We report the maximum atomic spin moment and work function of 11 films that contain cobalt. All values were obtained from AM05 calculations performed with SIESTA. All calculations were performed on structures previously relaxed at the PBEsol level.

\begin{tabular}{lrrrr}
\hline
crystal & crystal structure & film & max. spin moment of an atom (μB) & work function (eV) \\
\hline
MnCo2Ni2Pt2W(110) & – & 8 Å, W at the surface & 2.539 & 4.9 \\
CoRh(100) & – & 8 Å, Co at the surface & 1.857 & 4.9 \\
MnFeCo2Ni2Pt2(110) & – & 8 Å, Fe at the surface & 3.053 & 4.9 \\
FeCo3(001) & C2/c & 4.0 Å & 2.675 & 4.8 \\
Fe2Co3Ni3(111) & – & 8 Å, Co at the surface & 2.784 & 4.8 \\
CoCu(100) & C2/m & 4.0 Å & 1.646 & 4.7 \\
AlCoRh2(100) & – & 8 Å, Al at the surface & 1.600 & 4.7 \\
Co5Pd(110) & P4/mmm & 3.6 Å & 1.915 & 4.5 \\
CoGe(110) & CsCl type & 10.2 Å & 0.546 & 4.5 \\
VAlFeCo(110) & F-43m & 4.0 Å & 0.011 & 4.4 \\
CoNi(10-10) & R-3m & 4.9 Å & 1.846 & 4.3 \\
\hline
\end{tabular}

The maximum atomic spin moment ranges from 0.011 μB for VAlFeCo(110) to 3.053 μB for MnFeCo2Ni2Pt2(110). A larger maximum atomic spin moment is, for the most part, accompanied by a larger work function. This tendency is not without exceptions. Although FeCo3(001) has the larger maximum atomic spin moment (2.675 μB against 1.857 μB for CoRh(100)), its work function of 4.8 eV is smaller than that of CoRh(100), 4.9 eV. The mean maximum atomic spin moment is 2.555 μB for the 4 crystals that contain nickel and 1.464 μB for all others.